## Band gap, surface energy and electron affinity of films that contain sulfur, calculated values

This entry collects the band gap, surface energy and electron affinity of 9 films that contain sulfur. The values are results of PBE calculations performed with GPAW.

<table>
<tr><th>crystal</th><th>crystal structure</th><th>film</th><th>band gap (eV)</th><th>surface energy (J/m²)</th><th>electron affinity (eV)</th></tr>
<tr><td>BaS2(100)</td><td>Cmmm</td><td>8.6 Å</td><td>1.0</td><td>0.7</td><td>2.42</td></tr>
<tr><td>Zn2BeTeS2(010)</td><td>Imm2</td><td>3.9 Å</td><td>1.9</td><td>0.3</td><td>2.85</td></tr>
<tr><td>Cd3Se2S(100)</td><td>Imm2</td><td>4.3 Å</td><td>2.2</td><td>0.3</td><td>3.67</td></tr>
<tr><td>ZnCd2SeS2(010)</td><td>Imm2</td><td>4.1 Å</td><td>1.8</td><td>0.3</td><td>3.72</td></tr>
<tr><td>ZnS(10-10)</td><td>P6_3mc</td><td>16.7 Å</td><td>1.8</td><td>0.5</td><td>4.02</td></tr>
<tr><td>Ag2S(010)</td><td>Cmcm</td><td>14.8 Å</td><td>1.2</td><td>0.1</td><td>4.24</td></tr>
<tr><td>OsS2(001)</td><td>Pa-3</td><td>8.5 Å</td><td>0.5</td><td>1.3</td><td>4.38</td></tr>
<tr><td>TiCu4S4(001)</td><td>I-42m</td><td>21.4 Å</td><td>1.0</td><td>0.3</td><td>4.59</td></tr>
<tr><td>PtS(101)</td><td>P4_2/mmc</td><td>15.3 Å</td><td>0.4</td><td>0.8</td><td>5.07</td></tr>
</table>

At the upper end of the range in band gap stands Cd3Se2S(100), with 2.2 eV. At the lower end stands PtS(101), with 0.4 eV. The band gap generally decreases as the electron affinity increases. Where the electron affinity is larger, the band gap is for the most part smaller. The tendency does not hold for ZnCd2SeS2(010) and BaS2(100). With an electron affinity of 3.72 eV, ZnCd2SeS2(010) lies above BaS2(100) at 2.42 eV, yet the band gap of ZnCd2SeS2(010) is larger, with 1.8 eV against 1.0 eV.